The table contains 11 crystals of space group I4_1/amd together with their formation energy and volume per atom, which were calculated with PET-OMat-S in UPET.

| crystal | formation energy (eV/atom) | volume per atom (Å³) |
|---|---|---|
| TaW | -0.060 | 17.070 |
| TiNbN2 | -1.347 | 10.357 |
| LuAlN2 | -1.411 | 11.250 |
| Tl2Ru | 0.521 | 25.045 |
| TiAl2 | -0.442 | 15.927 |
| Mg2Sc | 0.001 | 22.918 |
| HfZnN2 | -0.984 | 11.599 |
| TiB | -0.807 | 10.621 |
| ThSi2 | -0.615 | 20.547 |
| ScSn2 | -0.480 | 23.833 |
| Mg2AgSn2 | -0.107 | 24.233 |

When the crystals were compared, those with a higher formation energy mostly also had a larger volume per atom. This did not hold for TaW and ScSn2. The formation energy of TaW was higher, -0.060 eV/atom against -0.480 eV/atom, yet its volume per atom was smaller, 17.070 Å³ against 23.833 Å³.

A second departure from the tendency appeared for TiAl2 against ThSi2. The higher formation energy belonged to TiAl2 (-0.442 eV/atom, compared with -0.615 eV/atom for ThSi2), but the volume per atom we calculated for TiAl2 (15.927 Å³) is smaller than that for ThSi2 (20.547 Å³). For the 3 crystals that contain nitrogen, the mean volume per atom came to 11.069 Å³, compared with 20.024 Å³ for all the others. The largest volume per atom in the table was found for Tl2Ru, at 25.045 Å³, while the smallest volume per atom was that of TiNbN2, at 10.357 Å³.